This table collects the minimum direct gaps of 12 crystals that contain tin. The values come from optB86b-vdW calculations carried out in VASP 6.6.1. Prior to the calculations, each structure was relaxed using PBEsol. The mean atomic mass is not a computed result. It follows from the chemical formula.

| crystal | structure | minimum direct gap (eV) | mean atomic mass (u) |
|---|---|---|---|
| Rb2SnBr6 | Fm-3m | 1.131 | 85.5 |
| Rb4PtSnBr12 | P-3m1 | 1.280 | 89.7 |
| SnC | P6_3mc | 0.898 | 65.4 |
| SnO2 | rutile | 1.062 | 50.2 |
| SrCaSn2O6 | Fm-3m | 1.664 | 46.1 |
| BeSnP2 | I-42d | 1.067 | 47.4 |
| Ge2SnO6 | C222 | 2.585 | 40.0 |
| SnPbTe2 | R-3m | 0.304 | 145.3 |
| Mg5Sn2O7 | C2/m | 1.378 | 33.6 |
| Mg2SnS3 | Immm | 1.148 | 43.9 |
| ZnSnP2 | I-42d | 0.828 | 61.5 |
| CdSnP2 | I-42d | 0.377 | 73.3 |

At the two ends of the range in minimum direct gap stand Ge2SnO6, with 2.585 eV, and SnPbTe2, with 0.304 eV. Crystals with a higher mean atomic mass tend to have a smaller minimum direct gap. An exception is Rb4PtSnBr12. With a higher mean atomic mass than SnO2 (89.7 u and 50.2 u), it has the larger minimum direct gap (1.280 eV and 1.062 eV). Rb2SnBr6 and ZnSnP2 form a further exception. Although Rb2SnBr6 has a higher mean atomic mass (85.5 u, compared with 61.5 u for ZnSnP2), its minimum direct gap is larger: 1.131 eV, compared with 0.828 eV. For the 4 entries that contain oxygen, the mean minimum direct gap comes to 1.672 eV. For the rest it is 0.879 eV.